Here are 6 films that contain hydrogen, each with its ionisation energy, electron affinity, minimum direct gap and surface energy. The numbers come from calculations with PBEsol, run in SIESTA.

| crystal | crystal structure | film | ionisation energy (eV) | electron affinity (eV) | minimum direct gap (eV) | surface energy (J/m²) |
|---|---|---|---|---|---|---|
| Cs2PtH6(110) | Fm-3m | 9.4 Å | 5.1 | 1.222 | 3.88 | 0.196 |
| Na2HCl(11-20) | R-3m | 3.7 Å | 4.6 | 0.762 | 3.85 | 0.325 |
| BaSrH4(101) | P4/mmm | 3.5 Å | 4.0 | 1.288 | 2.80 | 0.383 |
| BaAlAgH6(110) | F-43m | 10.8 Å | 4.3 | 3.642 | 0.72 | 0.400 |
| BaHCl(100) | P4/nmm | 8.7 Å | 4.7 | 0.748 | 3.92 | 0.515 |
| BaTlSiH(11-20) | P3m1 | 11.3 Å | 3.7 | 3.248 | 0.74 | 0.765 |

BaHCl(100) has the largest minimum direct gap in the table. The smallest belongs to BaAlAgH6(110). Look down the table, and a pattern appears. A larger minimum direct gap generally goes with a smaller electron affinity. The tendency does not hold for Cs2PtH6(110) and Na2HCl(11-20). Of the two, Cs2PtH6(110) has the larger minimum direct gap, at 3.88 eV compared with 3.85 eV. But its electron affinity of 1.222 eV is larger than the 0.762 eV of Na2HCl(11-20).